Comparing crystals that contain magnesium by band gap and mean nearest-neighbour distance

None of the numbers below were measured. The band gap and mean nearest-neighbour distance of these 12 crystals that contain magnesium were calculated with PBE in VASP. The mean atomic mass is simply worked out from the formula, not calculated like the other properties. Band gaps calculated with PBE usually come out smaller than measured ones. Whether all of these crystals can be made remains an open question that calculations of this kind do not answer, and some exist only on paper.

```
crystal	structure	band gap (eV)	mean atomic mass (u)	mean nearest-neighbour distance (Å)
RbMg2BO3F2	R32	4.40	25.65	1.78
MgZnH4Se2O10	P-1	3.06	22.87	1.49
Mg2ScVO6	Cc	2.21	24.05	1.90
MgGeO3	I4/mcm	2.20	28.99	1.95
MgZn5O6	R3	1.12	37.27	2.00
MgV2SiO8	Amm2	0.83	23.52	1.72
MgCd2O3	P-3m1	0.55	49.52	2.28
LaMg	CsCl type	0.00	81.61	3.43
MgCu2O4	R3m	0.00	30.77	1.95
MgRuP2	R3m	0.00	46.83	2.32
Mg3BiAs2P	P-6m2	0.00	66.10	2.59
Y4MgScIr2	R-3m	0.00	101.17	3.04
```

The band gap generally moves against the mean nearest-neighbour distance. Crystals with a larger mean nearest-neighbour distance mostly show a smaller band gap, even if not all of them do. The trend does not hold for MgCd2O3 and MgCu2O4. With 2.28 Å against 1.95 Å, MgCd2O3 is the one whose mean nearest-neighbour distance is larger, but its band gap is larger (0.55 eV against 0.00 eV).

Likewise, Mg2ScVO6 has a larger mean nearest-neighbour distance than MgV2SiO8 (1.90 Å and 1.72 Å respectively), yet its band gap is larger: 2.21 eV, compared with 0.83 eV for MgV2SiO8. The 8 crystals that contain oxygen have a mean band gap of 1.80 eV, compared with 0.00 eV for the rest.